# Computed elastic constant C44, elastic constant C12 and elastic constant C11 across crystals that contain zirconium

For 20 crystals that contain zirconium, the elastic constant C44, elastic constant C12 and elastic constant C11 were calculated with PET-OMat-S using UPET 0.3.1. The results are given below.

```
crystal             C44 (GPa)  C12 (GPa)  C11 (GPa)
Cs2BaZrS4 (P-3m1)        12.2         23       42.7
ZrWS8 (P422)             41.1         24      158.6
Zr5HfO6 (P-6)           141.7         38      268.4
Zr3Hf2Ga (P-6m2)         41.5         66      153.6
ZrB (rock salt)          25.7         69      345.7
Zr4ZnAlC2 (P-6m2)        51.4         70      226.0
ZrHfSiGeS2 (P-4m2)       78.4         71      232.5
ScZr2Al (Heusler)        59.9         87       68.8
ZrHfAs3Se (P4mm)         56.3         98      170.1
ZrNiGe (P6_3mc)          97.1        103      253.2
ZrCo6NiGe5 (P-6m2)       66.2        115      274.8
ZrHf3N4 (I4/mmm)        103.4        119      515.0
ZrNbCN (I4_1md)         128.5        121      547.5
ZrNi (CsCl type)         32.7        128      143.1
ZrTiRuN3 (P3m1)         126.5        168      455.0
Zr2V2SiGe (P4mm)         90.6        169      178.8
ZrHf4N5 (I4/mmm)        103.1        213      420.6
Zr2Si3GeN8 (R-3m)        62.5        224      319.9
Zr2TaN3 (I4/mmm)         71.5        268      414.8
ZrNb2Mo3N6 (P3m1)       145.0        288      366.3
```

Of the crystals listed, ZrNb2Mo3N6 has the highest elastic constant C44 (145.0 GPa) and Cs2BaZrS4 the lowest elastic constant C44 (12.2 GPa). As a rule, though with exceptions, the crystals with a higher elastic constant C44 also have a higher elastic constant C11. The tendency does not hold for Zr2V2SiGe and ZrB. The elastic constant C44 of Zr2V2SiGe is higher, 90.6 GPa against 25.7 GPa, but its elastic constant C11, 178.8 GPa, is lower than that of ZrB, 345.7 GPa. The tendency also fails for Zr5HfO6 relative to Zr2TaN3. With a higher elastic constant C44 of 141.7 GPa compared with 71.5 GPa, Zr5HfO6 nevertheless shows a lower elastic constant C11, 268.4 GPa against 414.8 GPa. For the 7 crystals that contain nitrogen, the mean elastic constant C44 is 105.8 GPa. For the remaining crystals it is 61.1 GPa. Calculations of this kind say nothing about whether each of these crystals can be prepared. Several are hypothetical.